What the table holds is the density, bulk modulus, Poisson's ratio and longitudinal speed of sound of 10 crystals of space group R3m, and every value comes from a PET-OMat-S calculation run in UPET 0.3.1.

```
crystal     density (g/cm³)  bulk modulus (GPa)  Poisson's ratio  longitudinal speed of sound (km/s)
MgPbTeSe              6.463                  44            0.280                               3.402
AlIn3BiAs3            5.496                  44            0.317                               3.535
AlGa3Sb3P             4.757                  51            0.247                               4.390
Ni3Ag4Rh             10.055                 135            0.344                               4.438
AlIn4P2N3             5.283                  88            0.338                               4.961
SiGe3C                4.682                  81            0.235                               5.683
WSiC2                 8.364                 216            0.336                               6.206
Al7As5P2              3.261                  71            0.257                               6.224
HfMoCN               11.171                 271            0.266                               6.493
Si8GeC                2.758                  90            0.239                               7.754
```

There's a trend here: go to a higher density and the Poisson's ratio tends to be higher too. Take HfMoCN and AlIn4P2N3, though. The density of HfMoCN is higher, 11.171 g/cm³ to 5.283 g/cm³, but its Poisson's ratio, at 0.266, is lower than the 0.338 of AlIn4P2N3.